Here are 13 crystals of space group P-43m that contain selenium, each with its Debye temperature, bulk modulus and longitudinal speed of sound. The numbers come from calculations with MACE-MPA-0, run in MACE.

```
crystal,elastic Debye temperature (K),bulk modulus (GPa),longitudinal speed of sound (km/s)
Zn4SeS3,316.7,67.13,5.0
Cu3AsSe4,182.4,52.82,3.6
Cd4SeS3,190.2,48.02,3.7
NaLi3TiSe4,180.7,23.60,3.4
Cd4Te3Se,151.5,34.13,3.0
Zn4TeSe3,243.2,52.70,4.0
Na7LiSe4,275.4,28.16,4.4
Mg4TeSe3,248.8,45.73,4.5
Na3Li5Se4,277.1,28.72,4.2
Cd4TeSe3,166.5,37.65,3.2
NaHfCu3Se4,176.3,41.92,3.3
TaNbTl6Se8,107.1,21.62,2.1
K4SeS4,194.9,17.00,3.6
```

There is a clear tendency here. The longitudinal speed of sound is usually higher when the Debye temperature is higher. Compare Na3Li5Se4 with Mg4TeSe3. The Debye temperature is 277.1 K for Na3Li5Se4 and 248.8 K for Mg4TeSe3. The longitudinal speed of sound is 4.2 km/s for Na3Li5Se4 and 4.5 km/s for Mg4TeSe3. So Na3Li5Se4 has the higher Debye temperature but the lower longitudinal speed of sound. Zn4SeS3 has the highest Debye temperature in the table. The lowest belongs to TaNbTl6Se8.